### Mean nearest-neighbour distance, formation energy and density in crystals that contain silver

This table covers 11 crystals that contain silver. Its columns give the mean nearest-neighbour distance, formation energy and density. The numbers come from PBE calculations run in Quantum ESPRESSO 7.5.

\begin{tabular}{lrrrr}
\hline
crystal & structure & mean nearest-neighbour distance (Å) & formation energy (eV/atom) & density (g/cm³) \\
\hline
NaAgCl2 & P3m1 & 2.823 & -1.1438 & 3.7 \\
K2CoAgF6 & Fm-3m & 2.213 & -2.0795 & 3.7 \\
Rb2TaAgS4 & Fddd & 2.638 & -1.0726 & 3.9 \\
Al3Ag & Cmmm & 2.859 & -0.0125 & 4.7 \\
SrAgN & P4\_2/mmc & 2.278 & -0.2258 & 5.7 \\
LiAg & CsCl type & 2.749 & -0.2223 & 6.0 \\
LiAg3O2 & Ibam & 2.100 & -0.5769 & 6.9 \\
In2Ag3BiO6 & C2/m & 2.143 & -0.9501 & 7.2 \\
NbAg2AuO4 & P-6m2 & 2.101 & -0.8055 & 7.8 \\
CuAgSn & I4/mmm & 2.740 & 0.0438 & 8.5 \\
CoCuAg2 & P-6m2 & 2.752 & 0.2994 & 9.5 \\
\hline
\end{tabular}

- There is a tendency in the table. Crystals with a higher density generally show a higher formation energy. It holds for most crystals, but not necessarily for all.
- Not every crystal follows this trend. Compare In2Ag3BiO6 with Al3Ag. In2Ag3BiO6 has the higher density of the two, 7.2 g/cm³ against 4.7 g/cm³. Yet its formation energy is lower, −0.9501 eV/atom against −0.0125 eV/atom.
- Likewise, NbAg2AuO4 and LiAg do not fit the tendency. The density of NbAg2AuO4, 7.8 g/cm³, is higher than the 6.0 g/cm³ of LiAg. Even so, NbAg2AuO4 has the lower formation energy. Its value is −0.8055 eV/atom, while LiAg has −0.2223 eV/atom.
- Let us start with the formation energy. CoCuAg2 has the highest formation energy in the table, at 0.2994 eV/atom. K2CoAgF6 has the lowest, at −2.0795 eV/atom.